**Table of minimum direct gap, electron affinity and ionisation energy for films that contain oxygen**

The minimum direct gap, electron affinity and ionisation energy below were calculated for 7 films that contain oxygen with rev-vdW-DF2, using VASP. All crystal structures had been relaxed with another method, PBEsol, before these runs.

| crystal | crystal structure | film | minimum direct gap (eV) | electron affinity (eV) | ionisation energy (eV) |
|---|---|---|---|---|---|
| Ba2LaSbO6(010) | C2/m | 12.1 Å | 1.769 | 3.34 | 5.11 |
| Sr2TiSnO6(100) | I4/m | 11.2 Å | 2.633 | 3.89 | 6.50 |
| Ga2O3(0001) | R-3c | 13.5 Å | 2.816 | 4.35 | 7.16 |
| Al2O3(0001) | R-3c | 8.7 Å | 4.719 | 2.23 | 6.93 |
| Zn3CdO4(100) | – | 11 Å, Cd at the surface | 0.685 | 5.12 | 5.80 |
| CsCuO(100) | Cmcm | 11.8 Å | 0.545 | 1.91 | 2.46 |
| HfO2(100) | P4_2/nmc | 5.3 Å | 2.356 | 2.51 | 4.86 |

In most cases, a crystal with a larger minimum direct gap also has a higher ionisation energy. HfO2(100) and Zn3CdO4(100) are an exception. With 2.356 eV against 0.685 eV, HfO2(100) has the larger minimum direct gap, yet its ionisation energy of 4.86 eV is lower than the 5.80 eV of Zn3CdO4(100). Of all entries, Ga2O3(0001) has the highest ionisation energy (7.16 eV) and CsCuO(100) the lowest ionisation energy (2.46 eV).